Listed are 7 crystals of two elements with their formation energy, minimum direct gap, density and mean nearest-neighbour distance, as calculated by PBE in VASP.

```
crystal	structure	formation energy (eV/atom)	minimum direct gap (eV)	density (g/cm³)	mean nearest-neighbour distance (Å)
Si5Ge2	Imma	0.0116	0.401	3.183	2.385
MgSe	NiAs type	-1.2333	2.253	4.097	2.756
NiP2	C2/c	-0.3821	0.429	4.487	2.206
Zn3P2	Ia-3	-0.1707	0.381	4.554	2.380
ZnO	wurtzite	-1.4371	0.719	5.448	2.003
HfO2	C2/m	-3.5297	5.149	7.952	1.998
Bi2O3	R-3c	-1.1919	2.591	9.165	2.290
```

Values of the mean nearest-neighbour distance range from 1.998 Å for HfO2 to 2.756 Å for MgSe. Crystals with a larger mean nearest-neighbour distance tend to have a lower density, though not without exceptions. The tendency does not hold for Bi2O3 compared with ZnO. With mean nearest-neighbour distance values of 2.290 Å and 2.003 Å, their densities are 9.165 g/cm³ and 5.448 g/cm³, so the density of Bi2O3 is higher.

Volumes calculated with PBE are usually slightly larger than measured ones. The densities are therefore slightly too low.